# Volumes per atom of crystals that contain palladium

The table lists the volumes per atom of 9 crystals that contain palladium, calculated with LDA in ABINIT. Mean atomic mass comes from the formula, not from the calculations.

| crystal | structure | volume per atom (Å³) | mean atomic mass (u) |
|---|---|---|---|
| PdTe | NiAs type | 20.74 | 117.0 |
| PdRh | R-3m | 13.68 | 104.7 |
| NbPd2 | Immm | 14.90 | 101.9 |
| PdMo | R-3m | 14.54 | 101.2 |
| CuPd | Cmmm | 12.82 | 85.0 |
| CuPd | R-3m | 12.67 | 85.0 |
| TiPd | P4/mmm | 14.54 | 77.1 |
| Cu3Pd | Cu3Au type | 11.78 | 74.3 |
| Cu3Pd | P4/mmm | 11.80 | 74.3 |

Crystals with a higher mean atomic mass mostly have a larger volume per atom as well. The trend fails for PdRh against PdMo. With the higher mean atomic mass (104.7 u against 101.2 u), PdRh has the smaller volume per atom (13.68 Å³ against 14.54 Å³). The 4 crystals that contain copper average 12.27 Å³ in volume per atom, the others 15.68 Å³. Of all entries, PdTe has the largest volume per atom, at 20.74 Å³, while Cu3Pd (Cu3Au type) has the smallest, at 11.78 Å³.